**Calculated volume per atom and density of crystals that contain bismuth**

PBE+D3(BJ) calculations in GPAW give the volume per atom and density of the 9 crystals that contain bismuth listed here.

| crystal | volume per atom (Å³) | density (g/cm³) |
|---|---|---|
| Bi2Sb2Te3Se3 (Cm) | 29.2 | 7.291 |
| Ga3BiAs2 (I-4m2) | 25.9 | 6.072 |
| AuBiH4 (Cmmm) | 12.7 | 8.915 |
| NbBiBr8 (C2/m) | 32.2 | 4.860 |
| AuBiO2 (P4mm) | 15.5 | 11.754 |
| BiI (CsCl type) | 31.5 | 8.859 |
| Sc3BiTe5Se (Cm) | 28.2 | 6.251 |
| AuBiSbCl (P3m1) | 25.2 | 9.261 |
| ScIn2Bi2As (P-6m2) | 34.5 | 6.162 |

- At 11.754 g/cm³, the density of AuBiO2 is the highest in the table. At 4.860 g/cm³, that of NbBiBr8 is the lowest.
- A higher density tends to go with a smaller volume per atom.
- One exception is BiI. Its density is higher than that of Ga3BiAs2, 8.859 g/cm³ against 6.072 g/cm³, but its volume per atom is larger, 31.5 Å³ against 25.9 Å³.
- Mean atomic mass explains the result: 167.9 u for BiI and 94.7 u for Ga3BiAs2. Since density is this mass over the volume per atom, BiI is denser despite its larger volume per atom.
- For the 3 crystals that contain gold, the mean density is 9.977 g/cm³. For the rest it is 6.583 g/cm³.